For 11 crystals of space group Cm that contain antimony, the mean nearest-neighbour distance, density of states near the Fermi level and formation energy listed here were obtained from calculations with PBEsol, carried out in Quantum ESPRESSO 7.5.

| crystal | mean nearest-neighbour distance (Å) | DOS within 0.2 eV of the Fermi level (states/eV per atom) | formation energy (eV/atom) |
|---|---|---|---|
| InB4Sb5 | 2.3210 | 0.1 | 0.4118 |
| AuHgPbSb2 | 2.7817 | 0.4 | 0.0372 |
| Cu3Sn2Sb2 | 2.6740 | 0.4 | 0.0234 |
| In4BiSbP2 | 2.6315 | 0.1 | -0.0314 |
| Au3Sn2Sb2 | 2.8382 | 0.4 | -0.0648 |
| Al2GaSb2N | 2.1738 | 0.1 | -0.2193 |
| Ni3Sn2Sb2 | 2.5701 | 0.4 | -0.2411 |
| WMoSbP3 | 2.3789 | 0.2 | -0.3207 |
| AlB3SbN3 | 1.6721 | 0.1 | -0.4261 |
| Pd3Sn2Sb2 | 2.6938 | 0.4 | -0.4485 |
| Al2GaSbN2 | 2.0458 | 0.2 | -0.5049 |

A tendency is apparent: the density of states near the Fermi level is mostly higher in those crystals where the mean nearest-neighbour distance is larger. The tendency does not hold for In4BiSbP2 and Al2GaSbN2. With a mean nearest-neighbour distance of 2.6315 Å, In4BiSbP2 lies above Al2GaSbN2 at 2.0458 Å, yet the density of states near the Fermi level of In4BiSbP2 is lower, with 0.1 states/eV per atom against 0.2 states/eV per atom. Although the mean nearest-neighbour distance of Cu3Sn2Sb2 (2.6740 Å) is close to that of In4BiSbP2 (2.6315 Å), their densities of states near the Fermi level differ markedly: 0.4 states/eV per atom against 0.1 states/eV per atom. The mean nearest-neighbour distance ranges from 1.6721 Å for AlB3SbN3 to 2.8382 Å for Au3Sn2Sb2.